We look at 17 crystals that contain titanium in this table. The columns hold the mean nearest-neighbour distance, elastic constant C11 and transverse speed of sound. Every value was calculated with VASP 6.6.1 using LDA.

\begin{tabular}{lrrr}
\hline
crystal & mean nearest-neighbour distance (Å) & C11 (GPa) & transverse speed of sound (km/s) \\
\hline
Ti3Hg (Cu3Au type) & 2.8544 & 190.96 & 2.534 \\
TiZn3 (Cu3Au type) & 2.6946 & 159.54 & 2.719 \\
TiNbRu2 (Heusler) & 2.6629 & 335.32 & 2.728 \\
TiMo2 (CdI2 type) & 2.6598 & 329.04 & 2.915 \\
TiAlCu (half-Heusler) & 2.4666 & 210.68 & 3.616 \\
TiNiGe (half-Heusler) & 2.4036 & 282.02 & 3.676 \\
TiBiO3 (cubic perovskite) & 2.1068 & 338.79 & 2.379 \\
PbTiO3 (cubic perovskite) & 2.1058 & 347.36 & 3.506 \\
SrTi2PbO6 (Fm-3m) & 2.0986 & 362.64 & 4.059 \\
SrTi2SnO6 (Fm-3m) & 2.0933 & 363.31 & 4.400 \\
SrTiO3 (cubic perovskite) & 2.0908 & 382.09 & 4.864 \\
TiGeO3 (cubic perovskite) & 2.0631 & 373.23 & 4.296 \\
TiC (zinc blende) & 2.0143 & 200.49 & 2.879 \\
TiSiC2 (P-4m2) & 1.9274 & 378.39 & 4.507 \\
TiSi2C3 (I-4m2) & 1.9046 & 418.82 & 4.864 \\
TiSi3C4 (P3m1) & 1.8916 & 425.08 & 5.409 \\
MgTiO3 (R-3) & 1.8892 & 355.42 & 4.852 \\
\hline
\end{tabular}

Now compare transverse speed of sound and elastic constant C11. Crystals with a higher transverse speed of sound mostly have a higher elastic constant C11 as well. This is a tendency, not a strict rule. The trend does not hold for every pair. Compare TiAlCu with TiBiO3. The transverse speed of sound of TiAlCu is 3.616 km/s, that of TiBiO3 is 2.379 km/s. But the elastic constant C11 of TiAlCu is lower, at 210.68 GPa against 338.79 GPa.

Look also at MgTiO3 and TiGeO3. Here MgTiO3 has the higher transverse speed of sound of the two, with 4.852 km/s against 4.296 km/s. Still, its elastic constant C11 of 355.42 GPa is lower than the 373.23 GPa found for TiGeO3. Start with the extremes. TiSi3C4 has the highest elastic constant C11 in the table, at 425.08 GPa. TiZn3 has the lowest, at 159.54 GPa.